On the band gaps of crystals of space group Pmm2

In this table you will find 8 crystals of space group Pmm2. I computed their band gaps with HSEsol, running the unnamed code. The geometries used here come from an earlier relaxation with r2SCAN, which is a different method. One column differs from the others: the mean atomic mass is given by the formula, not by the calculations.

| crystal | mean atomic mass (u) | band gap (eV) |
|---|---|---|
| Ga2SbAs | 84 | 0.64 |
| TaNb3P4 | 73 | 0.00 |
| TaNb3N4 | 64 | 0.00 |
| Al2SbAs | 63 | 1.52 |
| BaSrTiPbO6 | 58 | 2.68 |
| BaSrZrTiO6 | 46 | 3.88 |
| Al3InAsP3 | 45 | 1.97 |
| Al3GaAsP3 | 40 | 1.99 |

On the whole, crystals with a larger band gap have a lower mean atomic mass, though the rule is not strict. Not every pair fits. For BaSrTiPbO6 and Al3InAsP3 the band gap is 2.68 eV and 1.97 eV, the mean atomic mass 58 u and 45 u, so BaSrTiPbO6 has the higher mean atomic mass in spite of its larger band gap.